## Calculated band gaps of crystals of space group Cm

Calculations with AM05 in SIESTA 5.4.2 gave the band gaps of 11 crystals of space group Cm. The table below shows the results. Structure relaxation was done earlier, with r2SCAN. The mean atomic mass depends only on the formula. The calculations do not affect it.

| crystal | band gap (eV) | mean atomic mass (u) |
|---|---|---|
| HfSnO4 | 2.50 | 60.2 |
| Cd5SeS4 | 1.06 | 76.9 |
| B6AsN5 | 0.53 | 17.5 |
| AlGa2Sb3 | 0.31 | 88.6 |
| HfSnS4 | 0.24 | 70.9 |
| Zr2Sn2SeS7 | 0.22 | 60.3 |
| Al4In2P5N | 0.00 | 42.2 |
| Ge2Sb2Te5 | 0.00 | 114.1 |
| Al6AsN5 | 0.00 | 25.6 |
| Nb2V2N5 | 0.00 | 39.7 |
| HfSnSe4 | 0.00 | 102.2 |

These crystals show no clear trend in the band gap with the mean atomic mass.